Calculated ionisation energy, electron affinity, surface energy relative to the bulk and H2 and band gap in films with (110) faces that contain silicon

This table covers 7 films with (110) faces that contain silicon. For each crystal it gives ionisation energy, electron affinity, surface energy relative to the bulk and H2 and band gap, as calculated with PBE in VASP.

```
crystal       crystal structure             film  ionisation energy (eV)  electron affinity (eV)  surface energy against bulk and H2 (J/m²)  band gap (eV)
SiGe(110)           zinc blende  7.9 Å, H-capped                     4.6                     3.3                                      0.213           1.28
SiSn(110)           zinc blende  4.3 Å, H-capped                     5.0                     3.1                                      0.269           1.89
SiGeSn2(110)               C2/m  6.1 Å, H-capped                     5.1                     3.6                                      0.477           1.56
Si(110)                 diamond  3.9 Å, H-capped                     5.2                     3.0                                      0.126           2.15
Si2Sn(110)                 Imma  7.7 Å, H-capped                     4.9                     3.4                                      0.145           1.52
SiGe2Sn(110)              I-42d  4.2 Å, H-capped                     5.0                     3.2                                      0.297           1.79
SiC(110)            zinc blende  4.7 Å, H-capped                     5.2                     2.5                                     -0.083           2.72
```

The surface energy relative to the bulk and H2 is highest for SiGeSn2(110) (0.477 J/m²). It is lowest for SiC(110) (-0.083 J/m²). Crystals with a larger electron affinity mostly have a higher surface energy relative to the bulk and H2 as well. The rule has exceptions. The tendency fails for Si2Sn(110) and SiSn(110). The electron affinity is 3.4 eV for Si2Sn(110) and 3.1 eV for SiSn(110). The surface energy relative to the bulk and H2 is 0.145 J/m² for Si2Sn(110) and 0.269 J/m² for SiSn(110), so that of Si2Sn(110) is lower. In the table, 3 crystals contain germanium. Their mean surface energy relative to the bulk and H2 is 0.329 J/m², against 0.114 J/m² for the rest.